This table covers 12 crystals of space group P-3m1. Its columns give the density, Grüneisen parameter, Young's modulus and longitudinal speed of sound. The numbers come from PET-OMAD-S calculations run in UPET.

```
crystal,density (g/cm³),Grüneisen parameter at 300 K,Young's modulus (GPa),longitudinal speed of sound (km/s)
Cs2RbI3,4.58,1.8,20,2.28
BaCd2Sb2,6.40,0.8,35,2.99
Ca3TlCd2,5.61,1.4,53,3.37
Ca3Tl2Cd,6.47,1.6,53,3.14
Sn3Te2S,6.29,2.5,60,3.56
CdPb2S3,7.32,2.2,62,3.57
Mg3As2,3.53,1.6,64,4.96
Y3Zn2Tl,7.13,1.4,73,3.71
Sc3Ag2Ir,8.34,1.9,113,4.51
Al3Co2Rh,7.00,1.8,251,6.71
BeAl2Rh3,8.36,1.8,255,6.25
Hf2TiC2N,10.91,1.5,427,6.62
```

Which crystal has the highest density? The answer is Hf2TiC2N, with 10.91 g/cm³. The lowest density is found for Mg3As2, with 3.53 g/cm³. There is a tendency in the table. Crystals with a higher Young's modulus generally show a higher density. It holds for most crystals, but not necessarily for all. Here is one exception. The Young's modulus of Mg3As2 is 64 GPa, and that of BaCd2Sb2 is 35 GPa. So Mg3As2 has the higher Young's modulus. But the density of Mg3As2 is lower: 3.53 g/cm³, compared with 6.40 g/cm³ for BaCd2Sb2.